## Crystals of three elements: shear modulus, mean nearest-neighbour distance and bulk modulus

With LAMMPS, the shear modulus, mean nearest-neighbour distance and bulk modulus were computed at the EAM level for 12 crystals of three elements, which are collected in the following table.

| crystal | structure | shear modulus (GPa) | mean nearest-neighbour distance (Å) | bulk modulus (GPa) |
|---|---|---|---|---|
| Al8CoNi7 | Pmmm | 72 | 2.4476 | 162.31 |
| Fe4Co5Ni | P4/mmm | 60 | 2.4490 | 179.33 |
| Co2Ni3Cu2 | R3m | 71 | 2.4959 | 154.98 |
| Fe2Co3Ni3 | Pmc2_1 | 61 | 2.5031 | 160.21 |
| FeCoNi2 | P4/mmm | 64 | 2.5047 | 160.49 |
| Fe4CoNi3 | R3m | 49 | 2.5118 | 144.45 |
| FeCo2Pd | P-6m2 | 50 | 2.5259 | 159.94 |
| Co2CuPt | P2/m | 54 | 2.5543 | 181.01 |
| Cu7Ag2Pt3 | P-4m2 | 40 | 2.5846 | 135.49 |
| AlCu2Pt | I-4m2 | 36 | 2.6328 | 127.87 |
| CoCu2Ag | Cmmm | 31 | 2.6483 | 123.04 |
| Co3Pt3Mo2 | P-4m2 | 54 | 2.6634 | 209.03 |

For most crystals in the table, a larger mean nearest-neighbour distance is accompanied by a lower shear modulus. Against this tendency, the shear modulus of Co3Pt3Mo2 (54 GPa) is higher than that of Cu7Ag2Pt3 (40 GPa), even though the mean nearest-neighbour distance of Co3Pt3Mo2 (2.6634 Å) is larger than that of Cu7Ag2Pt3 (2.5846 Å). An additional exception is observed when FeCoNi2 is compared with Fe4Co5Ni. The mean nearest-neighbour distance of FeCoNi2 is larger (2.5047 Å against 2.4490 Å), whereas its shear modulus (64 GPa) is higher than that of Fe4Co5Ni (60 GPa). The largest mean nearest-neighbour distance in the table is found for Co3Pt3Mo2 (2.6634 Å), the smallest for Al8CoNi7 (2.4476 Å).